### A table of maximum atomic spin moment and density of states near the Fermi level for crystals of space group Amm2

For 7 crystals of space group Amm2, the maximum atomic spin moment and density of states near the Fermi level were calculated with WC. The calculations were done in FLEUR MaX-R8.1. The table shows the results. The crystal structures had been relaxed with PBEsol before these calculations. The mean atomic mass depends only on the chemical formula. It is therefore not a calculated property.

```
crystal    max. spin moment of an atom (μB)  DOS within 0.2 eV of the Fermi level (states/eV per atom)  mean atomic mass (u)
Co3Rh3W2                               0.48                                                      0.720                106.65
Co3Ir3W2                               0.40                                                      0.732                140.14
CoPd3Ge2                               1.45                                                      0.907                 87.24
Co3Cu3Sn2                              0.88                                                      0.912                 75.61
Co3Cu3Bi2                              1.44                                                      1.086                 98.17
Co5Ru                                  1.69                                                      1.176                 65.96
CoNi2Pd3                               2.01                                                      1.456                 82.60
```

CoNi2Pd3 has a maximum atomic spin moment of 2.01 μB. This is the largest maximum atomic spin moment in the table. Co3Ir3W2 has the smallest maximum atomic spin moment, at 0.40 μB. When the density of states near the Fermi level is higher, the maximum atomic spin moment is usually larger too. One exception can be seen when Co3Ir3W2 is compared with Co3Rh3W2. Co3Ir3W2 has the higher density of states near the Fermi level, 0.732 states/eV per atom against 0.720 states/eV per atom. But its maximum atomic spin moment is smaller, 0.40 μB against 0.48 μB.